Listed: defect formation energy and maximum atomic spin moment of 6 point defects in crystals that contain indium, computed with PBEsol in VASP.

\begin{tabular}{lrrrr}
\hline
crystal & crystal structure & defect & defect formation energy (eV) & max. spin moment of an atom (μB) \\
\hline
Al3InO6 & Cm & Al vacancy (site 1 of 3), cell of 29 atoms & 11.61 & 0.54 \\
GaInO3 & Cm & Ga vacancy (4-fold site), cell of 29 atoms & 8.73 & 0.53 \\
AlIn3O6 & R3 & In vacancy (site 1 of 3), cell of 39 atoms & 8.40 & 0.33 \\
Sc3In2N5 & C2/m & N interstitial, cell of 31 atoms & 3.15 & 0.24 \\
Sc2Al2InN5 & R3m & In vacancy, cell of 39 atoms & 4.15 & 0.14 \\
LuInAsCl & – & Cl vacancy, sheet, cell of 35 atoms & 4.35 & 0.10 \\
\hline
\end{tabular}

A tendency is seen: as the defect formation energy rises, the maximum atomic spin moment mostly rises with it. The trend is not followed by the Cl vacancy in LuInAsCl and the N interstitial in Sc3In2N5. The defect formation energy of the Cl vacancy in LuInAsCl is higher (4.35 eV, against 3.15 eV for the N interstitial in Sc3In2N5), while the maximum atomic spin moment of the Cl vacancy in LuInAsCl, at 0.10 μB, is smaller than the 0.24 μB of the N interstitial in Sc3In2N5. The largest maximum atomic spin moment is found for the Al vacancy in Al3InO6 (0.54 μB), the smallest for the Cl vacancy in LuInAsCl (0.10 μB). Averaged over the 3 crystals that contain oxygen, the maximum atomic spin moment is 0.47 μB. Over the remaining crystals it is 0.16 μB. Defect energies are for neutral defects, with atoms exchanged with the pure elements.